# Comparing crystals of space group Fmm2 by density and mean nearest-neighbour distance

Below you will find 9 crystals of space group Fmm2. Their density and mean nearest-neighbour distance were calculated with PET-OMat-S, and UPET 0.3.1 was the program used. Unlike the other columns, the mean atomic mass comes from the formula alone, not from the calculations.

```
crystal       density (g/cm³)  mean atomic mass (u)  mean nearest-neighbour distance (Å)
Zn2Pb2TeSe3             5.784                113.71                                2.651
GaAgHg2Se2S2            6.317                100.10                                2.465
Al4Sb2AsP               3.671                 57.17                                2.494
Ag12Sn3Sb               9.408                110.77                                2.977
Ta2Nb2W                13.649                146.31                                2.805
Nb2CrWN4                9.719                 59.71                                2.159
FeCo3B2                 8.037                 42.38                                2.125
Al3GaAs2N2              4.179                 41.07                                2.106
AlGa3Sb2P2              4.457                 67.70                                2.492
```

- Among these crystals, Ag12Sn3Sb has the largest mean nearest-neighbour distance (2.977 Å). The smallest value, 2.106 Å, is found for Al3GaAs2N2.
- One trend stands out: when the mean nearest-neighbour distance is larger, the mean atomic mass is in most cases higher too.
- Not every pair follows it. Compare Al4Sb2AsP and GaAgHg2Se2S2: the mean nearest-neighbour distance of Al4Sb2AsP is 2.494 Å, that of GaAgHg2Se2S2 is 2.465 Å, but for the mean atomic mass we find 57.17 u for Al4Sb2AsP and 100.10 u for GaAgHg2Se2S2, so the mean atomic mass of Al4Sb2AsP is lower.
- Even with almost the same mean nearest-neighbour distance, 2.465 Å for GaAgHg2Se2S2 and 2.494 Å for Al4Sb2AsP, these two crystals differ clearly in mean atomic mass, at 100.10 u and 57.17 u.